The density of states near the Fermi level, distance to the site's neighbours and change in volume per atom of point defects in crystals that contain yttrium

The table lists the density of states near the Fermi level, distance to the site's neighbours and change in volume per atom of 14 point defects in crystals that contain yttrium. All values were calculated with r2SCAN in the unnamed plane-wave code.

| crystal | crystal structure | defect | DOS within 0.4 eV of the Fermi level (states/eV per atom) | mean distance to neighbours (Å) | change in volume (%) |
|---|---|---|---|---|---|
| YZrHf2 | Pmm2 | 12.5% W | 0.955 | 3.20 | -2.31 |
| YMgAg | P-62m | Zr-doped, cell of 27 atoms | 0.802 | 3.20 | -1.62 |
| YNi | Pnma | La-doped, cell of 32 atoms | 0.712 | 2.95 | 0.77 |
| YRu3B2 | Cmmm | Zr-doped, −1.6% biaxial strain in the (10-10) plane, cell of 36 atoms | 0.593 | 3.12 | 0.09 |
| Y5Si3 | P6_3/mcm | La-doped, cell of 32 atoms | 0.571 | 3.17 | 1.19 |
| Y2ZnPt | P4/mmm | 10% Ga | 0.536 | 3.29 | -0.18 |
| Y3Pd4 | R-3 | Ni-doped, cell of 28 atoms | 0.489 | 2.88 | -0.56 |
| YPt2Ge2 | Cmme | As-doped, cell of 30 atoms | 0.468 | 2.52 | 0.37 |
| LaYZn5Pd5 | P3m1 | In-doped, cell of 36 atoms | 0.410 | 2.77 | 1.31 |
| YB2C2 | P4/mbm | La-doped, cell of 40 atoms | 0.172 | 2.78 | 1.90 |
| Y4ScAs5 | I4/m | Ti-doped, cell of 40 atoms | 0.153 | 2.74 | -0.92 |
| YNbN2 | P6_3/mmc | Zr-doped, cell of 32 atoms | 0.130 | 2.29 | 1.01 |
| YB4 | P4/mbm | Lu-doped, cell of 40 atoms | 0.110 | 2.81 | -0.47 |
| Y4HfN5 | I4/m | B-doped, cell of 30 atoms | 0.109 | 2.43 | 2.08 |

- The distance to the site's neighbours tends to follow the density of states near the Fermi level. It is mostly larger where the density of states near the Fermi level is higher.
- As-doped YPt2Ge2 and Lu-doped YB4 break the tendency. With 0.468 states/eV per atom, the density of states near the Fermi level of As-doped YPt2Ge2 is higher than the 0.110 states/eV per atom of Lu-doped YB4. Its distance to the site's neighbours, 2.52 Å, is smaller than the 2.81 Å of Lu-doped YB4.
- The density of states near the Fermi level ranges from 0.109 states/eV per atom for B-doped Y4HfN5 to 0.955 states/eV per atom for YZrHf2 with 12.5% W.